I used VASP 6.6.1 with r2SCAN to calculate the minimum direct gaps of 9 crystals that contain chlorine. The table collects the results. The crystal structures come from an earlier relaxation with PBEsol. No calculation was needed for the mean atomic mass, since the formula fixes it.

| crystal | minimum direct gap (eV) | mean atomic mass (u) |
|---|---|---|
| KZn2BCl2O3 (R32) | 4.8 | 33 |
| K4PCl (P-6m2) | 0.9 | 37 |
| Rb2LiRhCl6 (P-3m1) | 2.1 | 49 |
| CsRbCl2 (P-3m1) | 5.6 | 72 |
| Cs2Ba2BrCl5 (Cmmm) | 5.2 | 80 |
| Rb2SeI3Cl3 (R3m) | 1.7 | 82 |
| CsPbCl3 (R3m) | 2.3 | 89 |
| Ba2AuClO2 (R-3m) | 2.6 | 90 |
| ZnTl3Cl5 (I4/mcm) | 3.6 | 95 |

Knowing the minimum direct gap of a crystal in this table tells little about its mean atomic mass. I split the table into the 3 crystals that contain caesium and the others. The mean minimum direct gap is 4.4 eV for the first group and 2.6 eV for the second. In this table the largest minimum direct gap belongs to CsRbCl2, with 5.6 eV, and the smallest minimum direct gap to K4PCl, with 0.9 eV.